Calculated gap between filled and empty levels and maximum shift of a host atom of point defects in crystals that contain potassium

Below are 8 point defects in crystals that contain potassium. For each one, VASP calculations at the PBE level give the gap between filled and empty levels and maximum shift of a host atom shown.

```
crystal,crystal structure,defect,gap between filled and empty levels (eV),max. shift of a host atom (Å)
CsRbK2I2Br2,I-4m2,"Cs-on-K antisite (next to 2 Br and 4 I), cell of 32 atoms",3.82,0.173
K2HCl,R-3m,"H vacancy, cell of 27 atoms",0.58,0.112
KLuS2,R-3m,"S interstitial, cell of 29 atoms",2.41,1.035
KInS2,R-3m,"O interstitial, cell of 29 atoms",1.62,0.254
K2TaNbO6,Fm-3m,"K vacancy, cell of 29 atoms",0.00,0.047
KMgBi,P4/nmm,"Bi vacancy, cell of 23 atoms",0.00,0.095
K2Te,antifluorite,"K vacancy, cell of 23 atoms",0.00,0.139
KInP2S7,C2,"S vacancy (site 2 of 4), cell of 32 atoms",1.79,0.907
```

You can see a tendency for the maximum shift of a host atom to be larger where the gap between filled and empty levels is larger. The tendency breaks for the Cs-on-K antisite in CsRbK2I2Br2 and the S vacancy in KInP2S7. With 3.82 eV against 1.79 eV, the gap between filled and empty levels of the Cs-on-K antisite in CsRbK2I2Br2 is larger, yet its maximum shift of a host atom (0.173 Å) is smaller than that of the S vacancy in KInP2S7 (0.907 Å).